Crystals of three elements: densities of states near the Fermi level

The densities of states near the Fermi level given here for 12 crystals of three elements were obtained by calculation, using rev-vdW-DF2 as implemented in CP2K. All crystal structures in this set come from an earlier relaxation with r2SCAN. The column with the mean atomic mass is derived from the formula of each crystal rather than calculated.

```
crystal           mean atomic mass (u)  DOS within 0.2 eV of the Fermi level (states/eV per atom)
AlCuPt (Imma)                       95                                                       0.38
GaIn3Se4 (Cmmm)                     91                                                       0.37
Al2WMo5 (P-4m2)                     90                                                       0.44
VWN (Cm)                            83                                                       0.75
Ni3Cu3Sn2 (Pm)                      76                                                       0.49
Zr3Nb3C4 (P3m1)                     60                                                       0.64
HfTi3N2 (Amm2)                      58                                                       0.49
Al2TeS (Fmmm)                       53                                                       0.11
Zr3Nb2N5 (R-3m)                     53                                                       0.38
Ti3Al2Mo (P-3m1)                    49                                                       0.47
HfTi4N4 (I4/m)                      47                                                       0.49
MgAl2Cu (Cmcm)                      35                                                       0.27
```

The highest density of states near the Fermi level in the table belongs to VWN, at 0.75 states/eV per atom. The lowest belongs to Al2TeS, at 0.11 states/eV per atom. In this table, the density of states near the Fermi level and the mean atomic mass show no clear relation to each other. The mean density of states near the Fermi level is 0.33 states/eV per atom for the 5 crystals that contain aluminium and 0.52 states/eV per atom for all the others.